# Computed formation energies for a set of crystals that contain tellurium

This table contains calculated formation energies for 8 crystals that contain tellurium. Method: PBEsol. Code: VASP 6.6.1. The mean atomic mass is fixed by the formula and does not depend on the calculations.

```json
[
  {"crystal": "HgSnPb2Te4", "structure": "Imm2", "mean atomic mass (u)": 155.5, "formation energy (eV/atom)": -0.249},
  {"crystal": "GePb4TeSe4", "structure": "R3m", "mean atomic mass (u)": 134.5, "formation energy (eV/atom)": -0.438},
  {"crystal": "Ge3SnTe4", "structure": "R3m", "mean atomic mass (u)": 105.9, "formation energy (eV/atom)": -0.121},
  {"crystal": "Mn2AgTe4", "structure": "spinel", "mean atomic mass (u)": 104.0, "formation energy (eV/atom)": -0.112},
  {"crystal": "K2Ag8Te3Se3", "structure": "Pmm2", "mean atomic mass (u)": 97.6, "formation energy (eV/atom)": -0.269},
  {"crystal": "Mg3Zn2CdTe6", "structure": "P31m", "mean atomic mass (u)": 90.1, "formation energy (eV/atom)": -0.593},
  {"crystal": "Al3Ga5Te2Se2S4", "structure": "P1", "mean atomic mass (u)": 60.7, "formation energy (eV/atom)": -0.511},
  {"crystal": "Zn4TeO7", "structure": "F-43m", "mean atomic mass (u)": 41.8, "formation energy (eV/atom)": -1.284}
]
```

Mn2AgTe4 has the highest formation energy in the table, −0.112 eV/atom. The lowest is that of Zn4TeO7, −1.284 eV/atom. Crystals with a higher mean atomic mass tend to have a higher formation energy. An exception is HgSnPb2Te4: its mean atomic mass is higher than that of Mn2AgTe4 (155.5 u against 104.0 u), yet its formation energy is lower (−0.249 eV/atom against −0.112 eV/atom).